Results for crystals that contain cobalt: density and volume per atom

Calculated density and volume per atom (method LDA, code VASP) are tabulated for 9 crystals that contain cobalt.

```
crystal         structure  density (g/cm³)  volume per atom (Å³)
BeCo            CsCl type              6.9                  8.18
LaCoO3   cubic perovskite              7.9                 10.35
AlCo            CsCl type              6.5                 10.92
GaCo            CsCl type              9.6                 11.13
CoS               WC type              6.4                 11.85
AlCo            rock salt              5.6                 12.84
Ti2Co         cubic Laves              6.3                 13.49
ScCo            CsCl type              6.2                 13.98
HfCo            CsCl type             13.6                 14.53
```

There is no clear relation between volume per atom and density in this table. Density equals the mean atomic mass divided by the volume per atom. With mass in u and volume in Å³, multiplying by 1.6605 gives g/cm³. In the table, AlCo (rock salt) has the lowest density, 5.6 g/cm³, and HfCo the highest, 13.6 g/cm³.